Sheets that contain indium: ionisation energy, band gap, electron affinity and mean nearest-neighbour distance

Here you will find 7 sheets that contain indium, each with its ionisation energy, band gap, electron affinity and mean nearest-neighbour distance. None of these values are measured. They come from r2SCAN+D3(BJ) calculations run in the unnamed code.

\begin{tabular}{lrrrrr}
\hline
crystal & form & ionisation energy (eV) & band gap (eV) & electron affinity (eV) & mean nearest-neighbour distance (Å) \\
\hline
InGeTe3 & 2 layers & 5.5 & 1.15 & 4.36 & 2.6287 \\
InS & 3 layers & 6.2 & 1.54 & 4.65 & 2.5226 \\
InTe & parallel, Te over a hollow & 5.3 & 1.41 & 3.86 & 2.8136 \\
GaIn2Se3 & 2 layers & 5.8 & 1.65 & 4.19 & 2.5121 \\
In2Se3 & single layer & 5.7 & 1.69 & 4.00 & 2.5945 \\
In2SeS & 2 layers & 6.0 & 1.63 & 4.37 & 2.5827 \\
In2Bi2Sb2Te9 & single layer & 5.2 & 0.51 & 4.73 & 2.9736 \\
\hline
\end{tabular}

As a rule, the band gap is smaller where the mean nearest-neighbour distance is larger. This is a tendency, not a strict law. In2Se3 and InS are an example where the tendency fails: the mean nearest-neighbour distance of In2Se3 is larger (2.5945 Å against 2.5226 Å), and still its band gap, 1.69 eV, is larger than the 1.54 eV found for InS. If you separate the 3 crystals that contain tellurium from the others, their mean band gap is 1.02 eV, against 1.63 eV for the remainder. The largest band gap here is that of In2Se3, 1.69 eV, and the smallest is that of In2Bi2Sb2Te9, 0.51 eV.